**Titanium vacancies in crystals that contain oxygen and their defect formation energy, outward shift of the neighbours and maximum shift of a host atom**

The table below lists the defect formation energy, outward shift of the neighbours and maximum shift of a host atom of 12 titanium vacancies in crystals that contain oxygen, as calculated with MACE-MPA-0 in MACE 0.3.16.

```
crystal     crystal structure                                      defect  defect formation energy (eV)  mean outward shift of neighbours (Å)  max. shift of a host atom (Å)
Ti2O                CdI2 type                Ti vacancy, cell of 26 atoms                        -0.587                                  0.09                          0.092
SrTiO3       cubic perovskite                Ti vacancy, cell of 39 atoms                        14.624                                  0.07                          0.110
BaSr2Ti3O9              P-3m1  Ti vacancy (site 1 of 2), cell of 29 atoms                        13.590                                  0.12                          0.139
TiGeO4                   Cmmm                Ti vacancy, cell of 23 atoms                        14.114                                  0.10                          0.181
BaTiO3               P6_3/mmc  Ti vacancy (site 2 of 2), cell of 29 atoms                        13.431                                  0.15                          0.204
TiIrO4                   Cmmm                Ti vacancy, cell of 23 atoms                         8.592                                  0.17                          0.219
Ti2SiGeO8                Immm                Ti vacancy, cell of 35 atoms                        13.523                                  0.08                          0.251
Ba2TiPbO6                P4mm                Ti vacancy, cell of 39 atoms                        13.879                                  0.19                          0.304
ZrTi3O8                    P2  Ti vacancy (site 1 of 3), cell of 23 atoms                        14.699                                  0.16                          0.379
CdTiO3                   Imma                Ti vacancy, cell of 39 atoms                        14.217                                  0.13                          0.570
MgTiO3                   C2/m                Ti vacancy, cell of 29 atoms                        12.345                                  0.18                          0.903
BaTi2PbO6                Imm2                Ti vacancy, cell of 29 atoms                        12.237                                  0.28                          1.104
```

On the whole, the crystals with the larger outward shift of the neighbours are also those with the larger maximum shift of a host atom. Compare the Ti vacancy in BaSr2Ti3O9 with the Ti vacancy in Ti2SiGeO8. The outward shift of the neighbours is larger for the Ti vacancy in BaSr2Ti3O9 (0.12 Å, against 0.08 Å), while the maximum shift of a host atom of the Ti vacancy in BaSr2Ti3O9 is smaller (0.139 Å, against 0.251 Å). The maximum shift of a host atom ranges from 0.092 Å for the Ti vacancy in Ti2O to 1.104 Å for the Ti vacancy in BaTi2PbO6. The defects are neutral, and their energies refer to atoms exchanged with the pure elements.